**Crystals that contain oxygen: calculated density, formation energy and volume per atom**

Here we give the density, formation energy and volume per atom for 13 crystals that contain oxygen. These are calculated values, obtained with MACE-MPA-0 in MACE. Unlike the other columns, the mean atomic mass comes from the formula alone, not from the calculations.

<table>
<tr><th>crystal</th><th>structure</th><th>density (g/cm³)</th><th>formation energy (eV/atom)</th><th>mean atomic mass (u)</th><th>volume per atom (Å³)</th></tr>
<tr><td>HfTi2NbO8</td><td>P-4m2</td><td>6.39</td><td>-3.079</td><td>41.26</td><td>10.716</td></tr>
<tr><td>SrLiNb2O6</td><td>Cmmm</td><td>4.87</td><td>-2.732</td><td>37.64</td><td>12.821</td></tr>
<tr><td>SrLaTaZnO6</td><td>F-43m</td><td>7.18</td><td>-2.889</td><td>56.89</td><td>13.164</td></tr>
<tr><td>Li2MgZrO4</td><td>I-4m2</td><td>3.90</td><td>-2.816</td><td>24.18</td><td>10.305</td></tr>
<tr><td>LiAlIr4O8</td><td>F-43m</td><td>9.95</td><td>-1.113</td><td>66.49</td><td>11.098</td></tr>
<tr><td>LaTaPb2O6</td><td>P4/mmm</td><td>8.46</td><td>-2.155</td><td>83.03</td><td>16.288</td></tr>
<tr><td>LaYSc2O6</td><td>P-3m1</td><td>4.73</td><td>-3.650</td><td>41.37</td><td>14.538</td></tr>
<tr><td>Ta3O2</td><td>Aem2</td><td>13.64</td><td>-1.509</td><td>114.97</td><td>13.996</td></tr>
<tr><td>Ba2SrZr3O9</td><td>P-3m1</td><td>5.68</td><td>-3.370</td><td>52.00</td><td>15.208</td></tr>
<tr><td>HfSiGeSnO8</td><td>Cmm2</td><td>6.85</td><td>-2.427</td><td>43.83</td><td>10.628</td></tr>
<tr><td>Sc4ZnCdO8</td><td>F-43m</td><td>4.51</td><td>-3.014</td><td>34.69</td><td>12.771</td></tr>
<tr><td>ZrHf3O8</td><td>P4/mmm</td><td>9.48</td><td>-3.607</td><td>62.89</td><td>11.020</td></tr>
<tr><td>La2SeO2</td><td>P-3m1</td><td>6.19</td><td>-3.244</td><td>77.76</td><td>20.853</td></tr>
</table>

At the two ends of the density range stand Ta3O2, at the top with 13.64 g/cm³, and Li2MgZrO4, at the bottom with 3.90 g/cm³. Sorting the table by density shows the mean atomic mass mostly increasing along with it. Compare SrLaTaZnO6 and La2SeO2. The density of SrLaTaZnO6 (7.18 g/cm³) is higher than that of La2SeO2 (6.19 g/cm³), but the mean atomic mass of SrLaTaZnO6 (56.89 u) is lower than that of La2SeO2 (77.76 u). La2SeO2 is less dense than SrLaTaZnO6 even though its atoms are heavier. The reason is the volume per atom: 20.853 Å³ for La2SeO2 against 13.164 Å³ for SrLaTaZnO6. The 3 crystals that contain tantalum have a mean density of 9.76 g/cm³, compared with 6.25 g/cm³ for the rest.

It should be kept in mind that such calculations cannot tell us whether every one of these crystals can actually be made. Some are known only on paper.